**Table: band gap, volume per atom and density of crystals that contain carbon**

The table lists 11 crystals that contain carbon together with their band gap, volume per atom and density. All values were calculated with PBE+D3(BJ) in the unnamed plane-wave code.

| crystal | band gap (eV) | volume per atom (Å³) | density (g/cm³) |
|---|---|---|---|
| Mg2C (CdI2 type) | 0.00 | 16.2 | 2.1 |
| PtC2 (R-3m) | 0.00 | 10.1 | 12.0 |
| SiC2 (P6/mmm) | 0.00 | 12.4 | 2.3 |
| PCS4 (I4/mmm) | 0.00 | 15.4 | 3.1 |
| C4F (R-3m) | 0.00 | 7.7 | 2.9 |
| Ta2C (P4/nmm) | 0.00 | 13.2 | 15.7 |
| TiC8 (P6/mmm) | 0.00 | 8.8 | 3.0 |
| HgH4C4N2Cl2 (P-1) | 2.33 | 13.3 | 3.4 |
| H18C8N4O5 (C2) | 3.69 | 8.3 | 1.4 |
| HCCl3 (Pnma) | 4.73 | 21.0 | 1.9 |
| H3C2N (P2_1/c) | 6.73 | 10.2 | 1.1 |

Put the band gap column next to the volume per atom column and no pattern appears. In this set there is no clear link between them. The largest volume per atom in this set belongs to HCCl3, and the smallest volume per atom belongs to C4F. Their values are 21.0 Å³ and 7.7 Å³.